**Density of states near the Fermi level, density and band gap for a set of crystals that contain bromine**

Listed here are 9 crystals that contain bromine with their density of states near the Fermi level, density and band gap, all calculated at the r2SCAN level using GPAW.

| crystal | structure | DOS within 0.2 eV of the Fermi level (states/eV per atom) | density (g/cm³) | band gap (eV) |
|---|---|---|---|---|
| TlHgBr3 | cubic perovskite | 0.1 | 6.3 | 0.00 |
| Cd2AsBr | P-6m2 | 0.2 | 6.2 | 0.00 |
| Zn2SbBr | R-3m | 0.2 | 5.9 | 0.00 |
| CsHgBr3 | cubic perovskite | 0.1 | 5.4 | 0.00 |
| RbHgBr3 | cubic perovskite | 0.1 | 5.0 | 0.00 |
| Cs2MoBr6 | Fm-3m | 0.7 | 4.4 | 0.00 |
| K2TaBr6 | Fm-3m | 1.0 | 4.3 | 0.00 |
| Na2BrN | P-6m2 | 0.3 | 2.8 | 0.00 |
| K2TeBrF6 | Fm-3m | 0.4 | 2.8 | 0.00 |

Crystals with a higher density tend to have a lower density of states near the Fermi level. Compare Cd2AsBr and RbHgBr3: 6.2 g/cm³ against 5.0 g/cm³ for the density, but 0.2 states/eV per atom against 0.1 states/eV per atom for the density of states near the Fermi level, so the density of states near the Fermi level of Cd2AsBr is higher despite its higher density. Splitting the table, the 3 crystals that contain mercury give a mean density of 5.6 g/cm³, the remainder 4.4 g/cm³.